For 8 films that contain calcium, we calculated the electron affinity, surface energy, ionisation energy and mean nearest-neighbour distance with LDA as implemented in SIESTA 5.4.2.

```
crystal          crystal structure   film  electron affinity (eV)  surface energy (J/m²)  ionisation energy (eV)  mean nearest-neighbour distance (Å)
CaTe(110)                rock salt  6.7 Å                     2.9                  0.892                    3.76                               3.0646
CaZn2Sb2(11-20)              P-3m1  8.8 Å                     3.2                  0.689                    4.04                               2.7264
CaMgS2(10-10)                 R-3m  6.7 Å                     3.3                  1.255                    5.01                               2.4918
CaSiGe(11-20)                  R3m  9.7 Å                     3.1                  1.099                    3.25                               2.5846
Ca2SnO4(100)                  Pbam  8.6 Å                     4.0                  1.901                    5.77                               2.1225
CaSO4(001)                    Cmcm  3.5 Å                     1.7                  0.615                    6.89                               1.6430
CaMnO3(100)                   Pnma  7.9 Å                     5.5                  1.581                    5.48                               1.8992
Ca4SbPO(100)                  I4mm  4.5 Å                     0.6                  0.897                    2.30                               2.4708
```

Of all crystals listed, CaTe(110) has the largest mean nearest-neighbour distance (3.0646 Å), while CaSO4(001) has the smallest mean nearest-neighbour distance (1.6430 Å). In most cases, the crystals with the larger mean nearest-neighbour distance have the lower ionisation energy. CaZn2Sb2(11-20) and Ca4SbPO(100) run against this tendency. CaZn2Sb2(11-20) has the larger mean nearest-neighbour distance of the two (2.7264 Å against 2.4708 Å), yet its ionisation energy is higher (4.04 eV against 2.30 eV). A similar mean nearest-neighbour distance does not guarantee a similar ionisation energy. CaMgS2(10-10) and Ca4SbPO(100) have a mean nearest-neighbour distance of 2.4918 Å and 2.4708 Å but an ionisation energy of 5.01 eV and 2.30 eV.